Here you find 13 crystals of four elements. For each of them, the density and volume per atom were calculated with r2SCAN in VASP, and the table shows the results.

<table>
<tr><th>crystal</th><th>structure</th><th>density (g/cm³)</th><th>volume per atom (Å³)</th></tr>
<tr><td>Rb2ScTlCl6</td><td>P4/mmm</td><td>3.2</td><td>33.2</td></tr>
<tr><td>Hf2WSiO8</td><td>R3m</td><td>3.8</td><td>25.4</td></tr>
<tr><td>SiGe3N4O2</td><td>P1</td><td>4.2</td><td>13.3</td></tr>
<tr><td>Mg2InCuSe4</td><td>Cm</td><td>4.4</td><td>25.4</td></tr>
<tr><td>LaScAl2O6</td><td>R32</td><td>5.4</td><td>10.3</td></tr>
<tr><td>AlInCu2O4</td><td>P-3m1</td><td>5.9</td><td>11.8</td></tr>
<tr><td>HfTiMoSi6</td><td>P2</td><td>6.3</td><td>14.4</td></tr>
<tr><td>Be3InBi2P</td><td>P-6m2</td><td>6.4</td><td>21.9</td></tr>
<tr><td>Zr4SeC2S</td><td>P-3m1</td><td>6.5</td><td>16.0</td></tr>
<tr><td>Ba3Zr2SnO9</td><td>Cmmm</td><td>6.5</td><td>14.6</td></tr>
<tr><td>CdHg2Se2S</td><td>Imm2</td><td>6.9</td><td>28.2</td></tr>
<tr><td>TiNb2MoN4</td><td>P3m1</td><td>7.7</td><td>10.4</td></tr>
<tr><td>Ti3CoPd2Ge3</td><td>Amm2</td><td>7.9</td><td>14.9</td></tr>
</table>

The volume per atom ranges from 10.3 Å³ for LaScAl2O6 to 33.2 Å³ for Rb2ScTlCl6. In this table, the volume per atom and the density show no clear relation. The density of a crystal is its mean atomic mass divided by its volume per atom. Taking the mass in u and the volume in Å³, we multiply the quotient by 1.6605 to obtain g/cm³. Among the crystals in the table, 3 contain titanium. Their mean volume per atom is 13.2 Å³, compared with 20.0 Å³ for all others. LaScAl2O6 (volume per atom 10.3 Å³, density 5.4 g/cm³) and TiNb2MoN4 (volume per atom 10.4 Å³, density 7.7 g/cm³) show that two crystals with nearly equal volume per atom can differ clearly in density.